## Elastic constant C33 and mean nearest-neighbour distance, computed for crystals that contain magnesium

The table lists elastic constant C33 and mean nearest-neighbour distance for 13 crystals that contain magnesium. All values were calculated at the MACE-MPA-0 level with MACE.

```
crystal	structure	C33 (GPa)	mean nearest-neighbour distance (Å)
Mg4SiPb	R3m	43	2.8274
Mg4PbSb2P2	P4/mmm	52	2.6908
Mg2Pb3As3	P4mm	54	2.9898
MgCd3Te4	P3m1	60	2.8585
MgPbSeS	P3m1	66	2.6146
Mg3GaAu3Sb	R3m	66	2.7459
Mg5PbSe6	P3m1	68	2.6286
Mg2CdAsP	P-4m2	107	2.6879
Mg2ZnCdO4	P-4m2	128	2.0251
MgHfO3	R3m	175	2.0070
MgSc2O4	R3m	188	2.0370
Mg2CuO3	P-3m1	289	2.1235
Mg3Si2GeN6	P31m	301	1.8135
```

The largest value of elastic constant C33 belongs to Mg3Si2GeN6 (301 GPa), the smallest to Mg4SiPb (43 GPa). Crystals with a larger mean nearest-neighbour distance tend to have a lower elastic constant C33. The tendency does not hold for Mg2Pb3As3 compared with Mg4SiPb. Although Mg2Pb3As3 has the larger mean nearest-neighbour distance (2.9898 Å, against 2.8274 Å for Mg4SiPb), its elastic constant C33 of 54 GPa is higher than the 43 GPa of Mg4SiPb. Another case: MgCd3Te4 has a larger mean nearest-neighbour distance than Mg4PbSb2P2 (2.8585 Å vs. 2.6908 Å), while the elastic constant C33 of MgCd3Te4 (60 GPa) is higher than that of Mg4PbSb2P2 (52 GPa). Mean elastic constant C33: 57 GPa for the 5 crystals that contain lead, 164 GPa for the rest.